## Calculated minimum direct gap and surface energy of films with (110) faces

For 11 films with (110) faces, the following table gives the minimum direct gap and surface energy as calculated with PBE in GPAW with local orbitals.

| crystal | crystal structure | film | minimum direct gap (eV) | surface energy (J/m²) |
|---|---|---|---|---|
| SnPb3Te3Se(110) | P4/mmm | 12.9 Å | 0.6 | 0.1 |
| TlBi(110) | zinc blende | 5.0 Å | 0.8 | 0.2 |
| HgSe(110) | zinc blende | 15.5 Å | 0.1 | 0.2 |
| AgIO4(110) | I-42m | 3.7 Å | 1.5 | 0.3 |
| PbSe(110) | rock salt | 4.4 Å | 1.7 | 0.3 |
| NaCl(110) | rock salt | 12.1 Å | 4.2 | 0.4 |
| MgSnPb4S6(110) | P2/m | 7.2 Å | 1.5 | 0.4 |
| CdS(110) | zinc blende | 12.5 Å | 1.5 | 0.4 |
| InAs(110) | zinc blende | 8.7 Å | 0.9 | 0.5 |
| ScPO4(110) | I4_1/amd | 9.4 Å | 3.9 | 0.8 |
| SiO2(110) | I-4 | 18.8 Å | 4.3 | 1.6 |

SiO2(110) has the largest minimum direct gap in the table, 4.3 eV, and HgSe(110) has the smallest, 0.1 eV. On the whole, the minimum direct gap rises with the surface energy, with some exceptions. An exception is InAs(110): its surface energy of 0.5 J/m² is higher than that of PbSe(110) (0.3 J/m²), while its minimum direct gap of 0.9 eV is smaller than that of PbSe(110) (1.7 eV). Averaged over the 3 crystals that contain oxygen, the minimum direct gap is 3.2 eV, compared with 1.4 eV for the rest.